Below are 17 crystals of the NiAs type with their volume per atom, density and band gap, all computed at the r2SCAN level using the unnamed plane-wave code.

| crystal | volume per atom (Å³) | density (g/cm³) | band gap (eV) |
|---|---|---|---|
| MgTe | 26.39 | 4.8 | 1.6 |
| HfN | 11.61 | 13.8 | 0.0 |
| KF | 18.80 | 2.6 | 6.9 |
| IrO | 11.68 | 14.8 | 0.0 |
| SiN | 8.37 | 4.2 | 0.0 |
| NaF | 12.17 | 2.9 | 7.2 |
| MgO | 9.42 | 3.6 | 5.3 |
| NiSb | 17.13 | 8.7 | 0.0 |
| ZnS | 16.40 | 4.9 | 0.8 |
| KCl | 31.14 | 2.0 | 5.8 |
| PtSb | 20.89 | 12.6 | 0.0 |
| NaH | 13.91 | 1.4 | 4.0 |
| CdS | 20.59 | 5.8 | 1.3 |
| HgH | 14.27 | 11.7 | 0.0 |
| RbBr | 41.45 | 3.3 | 4.8 |
| NaCl | 22.10 | 2.2 | 5.9 |
| SnSe | 27.75 | 5.9 | 0.0 |

Averaged over the 3 entries that contain sodium, the band gap is 5.7 eV. For the rest it is 1.9 eV. Broadly, a larger band gap goes with a lower density in this set. Despite a band gap of 7.2 eV, larger than the 4.0 eV of NaH, NaF has a density of 2.9 g/cm³, which is higher than the 1.4 g/cm³ of NaH.